### Elastic constant C44 and elastic constant C12 computed for crystals of space group Pa-3 that contain arsenic

Listed below are 7 crystals of space group Pa-3 that contain arsenic with their elastic constant C44 and elastic constant C12, as calculated with PET-OMAD-S in UPET. Mean atomic masses were taken from the composition given by each formula and were not part of the calculated results.

| crystal | mean atomic mass (u) | C44 (GPa) | C12 (GPa) |
|---|---|---|---|
| PtAs2 | 115.0 | 65 | 76.7 |
| InAs | 94.9 | 26 | 36.0 |
| PdAs2 | 85.4 | 46 | 71.2 |
| GaAs | 72.3 | 39 | 36.0 |
| NiAs2 | 69.5 | 45 | 76.2 |
| SiAs2 | 59.3 | 58 | 55.3 |
| AlAs | 51.0 | 40 | 43.3 |

Crystals with a higher elastic constant C44 tended to have a higher elastic constant C12 as well. The tendency did not hold for SiAs2 and NiAs2. With a higher elastic constant C44 (58 GPa against 45 GPa), SiAs2 nevertheless had the lower elastic constant C12 of the two (55.3 GPa against 76.2 GPa).